Work function and density of states near the Fermi level of films that contain tin, calculated

This memo covers 8 films that contain tin. For each, work function and density of states near the Fermi level were calculated with r2SCAN+SOC, using the unnamed code. Geometry relaxation was done with a different method, r2SCAN, before these calculations.

```
crystal	crystal structure	film	work function (eV)	DOS within 0.2 eV of the Fermi level (states/eV per atom)
AuSnSb(001)	P2_13	10.0 Å	4.45	0.31
SiSn2Pb(010)	P2_1/m	8.9 Å	4.55	0.31
Cu2SnTe3(100)	Imm2	6.5 Å	4.90	0.33
Mg3Sn(0001)	P6_3/mmc	10.3 Å	3.67	0.37
AgSnBi(11-20)	R-3m	9.0 Å	4.42	0.44
InSnBi(100)	I4mm	3.6 Å	3.98	0.57
Ti3Sn(10-10)	P6_3/mmc	15.2 Å	4.32	1.22
ZrHfSn(10-10)	P-62m	6.7 Å	3.94	1.29
```

The trend is negative. Crystals whose work function is larger usually show a lower density of states near the Fermi level. Ti3Sn(10-10) and Mg3Sn(0001) do not fit. With 4.32 eV against 3.67 eV, Ti3Sn(10-10) has the larger work function. Its density of states near the Fermi level, 1.22 states/eV per atom, is nonetheless higher than that of Mg3Sn(0001), 0.37 states/eV per atom. InSnBi(100) (3.98 eV) and ZrHfSn(10-10) (3.94 eV) are close in work function. Their density of states near the Fermi level values, 0.57 states/eV per atom and 1.29 states/eV per atom, are well apart.